Calculations with PBEsol in FLEUR MaX-R8.1 supply the effective electron masses of 8 crystals of space group I4/mmm, which the following table sets side by side. Before these calculations, PBE relaxes the crystal structures. The formula alone fixes the mean atomic mass, so this column is not a computed result.

```
crystal   mean atomic mass (u)  electron mass (mₑ)
Pb3SeS2                 127.45               0.136
Bi2SeO2                 105.79               0.153
Sr4Sb2O                  87.14               0.219
Ba4PbO5                  83.65               0.281
YSc2InN4                 43.71               0.315
SrCa2F6                  31.31               0.550
Na4LiF5                  19.39               0.621
Li2PdH4                  17.76               0.339
```

Na4LiF5 has the largest effective electron mass in the table, 0.621 mₑ, while Pb3SeS2 has the smallest, 0.136 mₑ. The table shows an opposing tendency: a larger effective electron mass usually goes with a lower mean atomic mass. The trend does not hold for SrCa2F6 and Li2PdH4. The effective electron mass of SrCa2F6 (0.550 mₑ) exceeds that of Li2PdH4 (0.339 mₑ), while the mean atomic mass of SrCa2F6 (31.31 u) is higher than the 17.76 u of Li2PdH4. The 3 crystals that contain oxygen have a mean effective electron mass of 0.218 mₑ, while the others average 0.392 mₑ.